The table below lists the maximum atomic spin moment and maximum gap near the Fermi level of 14 point defects in crystals that contain nitrogen. All values were calculated with rSCAN in VASP. The crystal structures used here were relaxed beforehand with a different method, PBEsol.

| crystal | crystal structure | defect | max. spin moment of an atom (μB) | max. gap near the Fermi level (eV) |
|---|---|---|---|---|
| AlN | wurtzite | C-doped, +0.75% biaxial strain in the (0001) plane, cell of 36 atoms | 0.3 | 3.5 |
| Mg2SiGeN4 | Pc | Mg vacancy (site 1 of 2), cell of 31 atoms | 0.4 | 3.2 |
| Al3GaB2N6 | P31m | B vacancy, cell of 35 atoms | 0.5 | 2.6 |
| Si3N4 | P31c | N vacancy (site 2 of 4), cell of 27 atoms | 0.1 | 2.5 |
| CaCN2 | R-3m | C vacancy, −0.5% biaxial strain in the (0001) plane, cell of 31 atoms | 0.5 | 2.4 |
| Ge3N4 | P6_3/m | In-doped, cell of 28 atoms | 0.2 | 1.9 |
| GaAl3N4 | C222 | Ga vacancy, −2.4% biaxial strain in the (110) plane, cell of 31 atoms | 0.5 | 1.9 |
| ScAlGa2N4 | Pm | Pb-doped, cell of 32 atoms | 0.2 | 1.6 |
| BN | Cmc2_1 | B interstitial, +1% biaxial strain in the (11-20) plane, cell of 33 atoms | 0.4 | 1.6 |
| SiGe5N8 | Pm | Ge vacancy (site 1 of 5), cell of 27 atoms | 0.8 | 1.6 |
| Si2GeN4 | Imma | 6.25% C | 0.3 | 1.4 |
| Al2B3N5 | R3m | B vacancy (site 3 of 3), cell of 39 atoms | 0.6 | 0.9 |
| Y2AlN3 | R3 | N vacancy (next to 1 Al and 3 Y), cell of 23 atoms | 0.2 | 0.9 |
| Sr3GaN3 | P6_3/m | Sr vacancy, cell of 27 atoms | 0.3 | 0.5 |

The maximum gap near the Fermi level spans a range from 0.5 eV for the Sr vacancy in Sr3GaN3 up to 3.5 eV for C-doped AlN. These are the smallest and largest values in the table. In this table, the maximum atomic spin moment and the maximum gap near the Fermi level do not seem to be related in any clear way.